Below are 10 films with (110) faces. Their band gap, electron affinity and ionisation energy come from calculations with MS2 in VASP. Before these calculations, the structures had been relaxed with a different method, r2SCAN.

| crystal | crystal structure | film | band gap (eV) | electron affinity (eV) | ionisation energy (eV) |
|---|---|---|---|---|---|
| YAsO4(110) | I4_1/amd | 10.0 Å | 4.01 | 3.8 | 7.77 |
| NbBiO4(110) | Cmc2_1 | 3.8 Å | 3.22 | 3.9 | 7.08 |
| SnS2(110) | I-42d | 13.6 Å | 1.95 | 4.8 | 6.74 |
| Ta2O5(110) | C2/c | 9.1 Å | 3.21 | 3.5 | 6.71 |
| CdSe(110) | zinc blende | 8.8 Å | 1.66 | 4.2 | 5.88 |
| InAgSe2(110) | I-42d | 13.1 Å | 1.05 | 4.7 | 5.71 |
| MgO(110) | zinc blende | 16.3 Å | 3.20 | 2.4 | 5.59 |
| HgTe(110) | zinc blende | 11.5 Å | 0.45 | 4.5 | 4.95 |
| Na2Se(110) | antifluorite | 9.7 Å | 2.50 | 2.2 | 4.73 |
| CaSe(110) | rock salt | 6.2 Å | 1.54 | 2.6 | 4.10 |

The band gap is largest for YAsO4(110), at 4.01 eV. It is smallest for HgTe(110), at 0.45 eV. There is a trend in the table. Crystals with a higher ionisation energy tend to have a larger band gap.

The trend does not hold for InAgSe2(110) and Na2Se(110). InAgSe2(110) has an ionisation energy of 5.71 eV and Na2Se(110) one of 4.73 eV. Still, the band gap of InAgSe2(110) is smaller: 1.05 eV against 2.50 eV. 4 crystals in the table contain oxygen. Their mean band gap is 3.41 eV. The other crystals have a mean band gap of 1.52 eV.